### Density and formation energy of crystals that contain hafnium

For 9 crystals that contain hafnium, I calculated density and formation energy with LDA in VASP 6.6.1, and the table collects them. Mean atomic mass in the table comes from the formula, not from the calculations.

```
crystal     structure  density (g/cm³)  mean atomic mass (u)  formation energy (eV/atom)
HfTiO4         P2_1/c            7.256                 48.39                       -3.68
Sr2HfTiO6        Amm2            6.559                 49.76                       -3.67
HfNbSiGeO8      I-4m2            6.414                 41.68                       -2.96
HfVN2           P-6m2           11.052                 64.36                       -1.67
Hf3Nb3CrN7         Cm           10.887                 68.87                       -1.66
HfTi3Si4           Pm            6.100                 54.30                       -0.86
Hf4CdSnC2       P-6m2           12.077                121.14                       -0.76
HfTi3Si8         C222            5.372                 45.56                       -0.64
HfTaC2          P-3m1           13.265                 95.87                       -0.40
```

The highest density in the table belongs to HfTaC2 at 13.265 g/cm³, and the lowest to HfTi3Si8 at 5.372 g/cm³. By and large, the density is higher for crystals whose mean atomic mass is higher. Compare HfTi3Si4 with HfTiO4: HfTi3Si4 has the higher mean atomic mass, 54.30 u against 48.39 u, while its density of 6.100 g/cm³ is lower than the 7.256 g/cm³ of HfTiO4. Density is mean atomic mass over volume per atom. For HfTi3Si4 the volume per atom is 14.8 Å³, for HfTiO4 it is 11.1 Å³, and this difference is large enough that HfTi3Si4 comes out less dense despite its heavier atoms.

Whether every crystal here can be made is not something these calculations show. Some are known only on paper.